This section reports minimum direct gap and lattice parameter a of 6 crystals of space group P-4m2 that contain arsenic, computed with r2SCAN+D4 in VASP. Unlike the other columns, the mean atomic mass is obtained from the formula and not computed.

| crystal | minimum direct gap (eV) | a (Å) | mean atomic mass (u) |
|---|---|---|---|
| In2AsP | 0.6 | 4.2341 | 84 |
| GaBAs2 | 0.9 | 3.6457 | 58 |
| AlInAs2 | 1.3 | 4.1450 | 73 |
| Ga2SbAs | 0.3 | 4.1599 | 84 |
| GaInAs2 | 0.4 | 4.1399 | 84 |
| GaAlAs2 | 1.6 | 3.9991 | 62 |

The mean atomic mass and the lattice parameter a broadly rise together: a higher mean atomic mass usually comes with a larger lattice parameter a. GaInAs2 and AlInAs2 do not follow this tendency. GaInAs2 has the higher mean atomic mass (84 u against 73 u), but its lattice parameter a (4.1399 Å) is smaller than that of AlInAs2 (4.1450 Å).